Calculations with revPBE+D3(BJ), performed in GPAW 26.7.0, provide the minimum direct gap, ionisation energy and electron affinity of the 6 films with (10-10) faces tabulated below. Structural relaxation had been performed separately, with PBE, before the values reported here were computed.

```
crystal,crystal structure,film,minimum direct gap (eV),ionisation energy (eV),electron affinity (eV)
Li4BrCl3(10-10),–,"14 Å, Br at the surface",5.1,6.502,1.436
InP(10-10),wurtzite,7.3 Å,1.3,5.088,3.767
LiCl(10-10),–,"14 Å, Cl at the surface",6.0,7.092,1.097
Li4ICl3(10-10),–,"14 Å, I at the surface",3.7,5.433,1.731
Li4Cl3F(10-10),–,"14 Å, F at the surface",6.2,6.689,0.537
GaN(10-10),wurtzite,5.6 Å,2.1,5.581,3.697
```

The crystals Li4Cl3F(10-10) and InP(10-10) mark the two ends of the range in minimum direct gap, with 6.2 eV and 1.3 eV, respectively. A crystal that ranks first by electron affinity ranks last by minimum direct gap, and this inversion holds for every position in the table.